Formation energy and lattice parameter a across a set of crystals of space group P-6m2 that contain tellurium

This section collects the formation energy and lattice parameter a of 12 crystals of space group P-6m2 that contain tellurium. Every value was obtained from rev-vdW-DF2 calculations carried out in Quantum ESPRESSO.

```
crystal     formation energy (eV/atom)   a (Å)
HfMoTe2S2                        −0.67  3.3121
Mo2Te2SeS                        −0.50  3.3824
NbReTe2S2                        −0.33  3.4125
TiMo3Te8                         −0.31  3.5871
ReMoTe2S2                        −0.29  3.4040
W3SnTe2Se6                       −0.23  3.4434
TaNbW2Te8                        −0.18  3.6133
ZnSnTe2                          −0.17  4.2834
ZnPbTe2                          −0.16  4.3482
NbW3Te8                          −0.11  3.5798
ReWTe4                            0.10  3.6349
CdSiTe2                           0.10  4.8017
```

The two ends of the range in lattice parameter a are marked by CdSiTe2, with 4.8017 Å, and by HfMoTe2S2, with 3.3121 Å. On the whole, the formation energy follows the lattice parameter a, with crystals of larger lattice parameter a mostly showing a higher formation energy. Comparing TiMo3Te8 with W3SnTe2Se6 shows a departure from the tendency: TiMo3Te8 has the larger lattice parameter a (3.5871 Å versus 3.4434 Å) but the lower formation energy (−0.31 eV/atom versus −0.23 eV/atom). TiMo3Te8 and ReWTe4 have almost the same lattice parameter a, 3.5871 Å and 3.6349 Å, yet their values of the formation energy differ clearly, at −0.31 eV/atom and 0.10 eV/atom.